The table below lists the substitution energy and maximum atomic spin moment of 9 cadmium-doped crystals. All values were calculated with PBEsol using VASP.

| crystal | crystal structure | defect | substitution energy (eV) | max. spin moment of an atom (μB) |
|---|---|---|---|---|
| V3Al | Pm-3n | Cd-doped, cell of 32 atoms | 1.48 | 0.0 |
| Al3InO6 | R3 | Cd-doped, cell of 40 atoms | 3.06 | 0.1 |
| AlGa3O6 | R3 | Cd-doped, cell of 40 atoms | 4.41 | 0.1 |
| NaLi4F5 | I4/mmm | Cd-doped, cell of 50 atoms | 5.47 | 0.3 |
| Al3CoCuIr | P4mm | Cd-doped, cell of 24 atoms | 1.55 | 0.4 |
| Ni | fcc | Cd-doped, cell of 27 atoms | 0.97 | 0.7 |
| CoAg | R-3m | Cd-doped, cell of 32 atoms | −0.16 | 1.7 |
| FeBi2 | I4/mcm | Cd-doped, cell of 24 atoms | −0.19 | 2.4 |
| MnInO3 | P6_3/mmc | Cd-doped, cell of 30 atoms | 1.40 | 3.5 |

In general, a larger maximum atomic spin moment is accompanied by a lower substitution energy, although the relation is not strict. The tendency does not hold for Cd-doped NaLi4F5 and Cd-doped V3Al. Here Cd-doped NaLi4F5 has the larger maximum atomic spin moment (0.3 μB, against 0.0 μB for Cd-doped V3Al), but its substitution energy, 5.47 eV, is higher than the 1.48 eV found for Cd-doped V3Al. Of all entries, the substitution energy of Cd-doped NaLi4F5 is the highest, with 5.47 eV. The substitution energy of Cd-doped FeBi2 is the lowest, with −0.19 eV. All defects are taken to be neutral. Their energies are given for atoms exchanged with the pure elements.